# Exercise: comparing mean nearest-neighbour distance and density of states near the Fermi level across crystals that contain carbon

We start from a table of 11 crystals that contain carbon. The columns give the mean nearest-neighbour distance and density of states near the Fermi level, which were obtained from BLYP calculations run in Quantum ESPRESSO.

```
crystal,structure,mean nearest-neighbour distance (Å),DOS within 0.2 eV of the Fermi level (states/eV per atom)
VC,P6_3/mmc,2.021,0.718
V2GeC,P6_3/mmc,2.218,0.696
Nb2CN,Pmm2,2.270,0.580
AlC,P6_3/mmc,2.023,0.572
Ta2CN,P-6m2,2.272,0.538
NbC,P6_3/mmc,2.167,0.485
TaC,P6_3/mmc,2.164,0.445
Ta3NbC4,Cmmm,2.256,0.350
HfTi2CN2,P-3m1,2.196,0.343
TiTa3C4,Cmmm,2.242,0.340
TiC,rock salt,2.191,0.151
```

Of all the crystals listed, VC has the highest density of states near the Fermi level, 0.718 states/eV per atom, while TiC has the lowest, 0.151 states/eV per atom. In this set of crystals, knowing the density of states near the Fermi level tells us little about the mean nearest-neighbour distance.